**Calculated density and maximum zone-centre phonon frequency without LO shift for crystals that contain palladium**

For 13 crystals that contain palladium, the density and maximum zone-centre phonon frequency without LO shift given below were obtained from PBEsol calculations performed in VASP 6.6.1. The mean atomic mass requires no calculation, since it is fixed by the chemical formula.

```
crystal               density (g/cm³)  mean atomic mass (u)  max. phonon at Γ, no LO shift (cm⁻¹)
FeCoPdPt (Pmmm)                 13.26                104.07                                   231
CuAuPd4Sn2 (Pmmm)               12.10                115.45                                   201
NiPd (CsCl type)                10.87                 82.56                                   226
CuPd2Ge (Heusler)               10.60                 87.25                                   196
VPd2 (Immm)                     10.54                 87.93                                   231
Ti4PdPt3Sn4 (P-43m)              9.70                113.16                                   261
YPdBi (half-Heusler)             9.23                134.77                                   163
LiPd2Ge (Heusler)                9.04                 73.10                                   406
Pd2SiGe (P4/mmm)                 8.82                 78.39                                   304
SrPd2BiP (I4mm)                  8.44                108.08                                   258
PdPtS2 (Pmm2)                    8.27                 91.41                                   455
ScAlPd2 (Heusler)                7.54                 71.19                                   272
Mg2AlPd (F-43m)                  4.61                 45.50                                   317
```

The density ranges from 4.61 g/cm³ for Mg2AlPd to 13.26 g/cm³ for FeCoPdPt. In most cases, the maximum zone-centre phonon frequency without LO shift is lower where the density is higher. FeCoPdPt and YPdBi run counter to this trend. The density is 13.26 g/cm³ for FeCoPdPt and 9.23 g/cm³ for YPdBi, whereas the maximum zone-centre phonon frequency without LO shift is 231 cm⁻¹ and 163 cm⁻¹, so that the maximum zone-centre phonon frequency without LO shift of FeCoPdPt is higher despite its higher density.